Here we list 15 films that contain zinc together with their band gap and mean nearest-neighbour distance. The values are results of r2SCAN calculations that we run in the unnamed code.

| crystal | crystal structure | film | band gap (eV) | mean nearest-neighbour distance (Å) |
|---|---|---|---|---|
| Mg2Zn2SeS3(11-20) | P3m1 | 3.9 Å | 3.60 | 2.30 |
| Zn2SeS(11-20) | P3m1 | 3.9 Å | 3.43 | 2.29 |
| ZnSiO3(11-20) | R-3 | 4.8 Å | 3.42 | 1.76 |
| Mg3Zn2O5(010) | Immm | 4.3 Å | 2.93 | 2.10 |
| ZnSe(11-20) | wurtzite | 8.0 Å | 2.69 | 2.39 |
| ZnCdTe2(11-20) | P3m1 | 8.8 Å | 2.25 | 2.65 |
| Mg3Zn2CdO6(10-10) | P31m | 10.0 Å | 2.24 | 1.94 |
| Zn2Cd2HgS5(11-20) | R3m | 8.0 Å | 2.01 | 2.38 |
| Mg2ZnO3(11-20) | P-3m1 | 9.0 Å | 1.99 | 2.03 |
| ZnP2(100) | Pna2_1 | 4.6 Å | 1.78 | 2.22 |
| Mg3ZnO4(11-20) | R-3m | 4.5 Å | 1.16 | 2.03 |
| ZnCdO2(11-20) | P3m1 | 16.8 Å | 0.78 | 2.00 |
| Ba2ZnAsN(010) | P2_1/m | 6.2 Å | 0.48 | 2.24 |
| ScZnPd(100) | Cmcm | 6.4 Å | 0.00 | 2.65 |
| Hf4ZnCuPt2(110) | – | 9 Å, Zn at the surface | 0.00 | 2.77 |

We find no clear link between band gap and mean nearest-neighbour distance in these data. For mean nearest-neighbour distance, the values run between 1.76 Å for ZnSiO3(11-20) and 2.77 Å for Hf4ZnCuPt2(110). Zn2SeS(11-20) and ZnSiO3(11-20) have nearly the same band gap (3.43 eV and 3.42 eV), but clearly different mean nearest-neighbour distances (2.29 Å and 1.76 Å).